Table of density and minimum optical phonon frequency for crystals that contain tellurium

This step of the workflow collects the density and minimum optical phonon frequency of 9 crystals that contain tellurium, each calculated with MACE-MPA-0 using MACE 0.3.16.

```
crystal   structure  density (g/cm³)  min. optical phonon at Γ (cm⁻¹)
Pb2TeS5        C2/c            5.664                           -246.8
MoTe3O12       Pmmm            4.949                           -213.1
CaCuTeO        Pmmm            4.439                           -177.4
WTeO6          P4mm            5.989                            -87.1
Sc2GeTe4      I-4m2            5.389                            -42.9
ZnPb3Te4       R-3m            7.708                            -25.6
Hg2TeSe        P3m1            7.407                             25.0
HfSn3Te8       R-3m            6.189                             25.4
AuSbTe2        R-3m            8.489                             51.1
```

The density ranges from 4.439 g/cm³ for CaCuTeO to 8.489 g/cm³ for AuSbTe2. In this table, a higher minimum optical phonon frequency mostly goes along with a higher density. Pb2TeS5 and CaCuTeO are one counterexample. The minimum optical phonon frequency of CaCuTeO (-177.4 cm⁻¹) is higher than that of Pb2TeS5 (-246.8 cm⁻¹), but the density of CaCuTeO (4.439 g/cm³) is lower than that of Pb2TeS5 (5.664 g/cm³). By convention, the phonon frequencies in this table are given as negative when they are imaginary. A structure with such a frequency is not stable in its present form.